The table lists the elastic constant C11 and minimum optical phonon frequency of 8 crystals that contain beryllium, calculated with PET-OMAD-S in UPET.

| crystal | structure | C11 (GPa) | min. optical phonon at Γ (cm⁻¹) |
|---|---|---|---|
| K4BeP2 | R-3m | 32 | 48.5 |
| BeHg4Te4Se | R3m | 62 | 13.7 |
| BeGeBi2 | P3m1 | 76 | 29.9 |
| Be2GeSnP4 | I-4 | 127 | 110.4 |
| K2Be2AsP | P-6m2 | 128 | 74.9 |
| LiBeAs | P4/nmm | 142 | 113.5 |
| Be5SeS4 | I-4m2 | 180 | 112.2 |
| BeO | P4_2/mnm | 300 | 163.2 |

There is a tendency for the minimum optical phonon frequency to be higher when the elastic constant C11 is higher. The tendency does not hold for BeHg4Te4Se and K4BeP2. Although BeHg4Te4Se has a higher elastic constant C11 (62 GPa against 32 GPa), its minimum optical phonon frequency of 13.7 cm⁻¹ is lower than the 48.5 cm⁻¹ of K4BeP2. BeO has the highest minimum optical phonon frequency in the table, 163.2 cm⁻¹, and BeHg4Te4Se has the lowest minimum optical phonon frequency, 13.7 cm⁻¹.